# A look at the electron affinity, surface energy, band gap and mean nearest-neighbour distance of films that contain sulfur

Here are 9 films that contain sulfur, each with its electron affinity, surface energy, band gap and mean nearest-neighbour distance. None of these numbers is measured. They come from PBEsol calculations that I ran in the unnamed plane-wave code.

```
crystal	crystal structure	film	electron affinity (eV)	surface energy (J/m²)	band gap (eV)	mean nearest-neighbour distance (Å)
SnSeS(110)	Imma	13.3 Å	5.4	0.340	0.43	2.5768
InAgS2(100)	Pna2_1	10.5 Å	4.9	0.403	0.81	2.4298
Cu2SiS3(110)	Cmc2_1	16.3 Å	4.3	0.452	1.06	2.1559
Zn2Cd2SeS3(11-20)	R3m	10.0 Å	4.2	0.402	1.68	2.3752
ZnCd2Hg2S5(010)	Cm	4.1 Å	4.0	0.290	1.76	2.3676
Pb4TeSe2S(110)	P4mm	9.2 Å	3.9	0.253	0.47	2.8708
Pb3SeS2(010)	Immm	9.0 Å	3.7	0.289	0.79	2.8900
CaFeSO(11-20)	P6_3mc	3.7 Å	3.6	0.739	0.37	1.9870
K2HfSb2S6(10-10)	P-3	11.7 Å	2.6	0.382	1.45	2.5900
```

The mean nearest-neighbour distance and the surface energy largely move against each other: the larger the one, the lower the other, as a rule. The rule does not hold for InAgS2(100) compared with ZnCd2Hg2S5(010). Its mean nearest-neighbour distance is larger (2.4298 Å versus 2.3676 Å), but its surface energy is higher (0.403 J/m² versus 0.290 J/m²).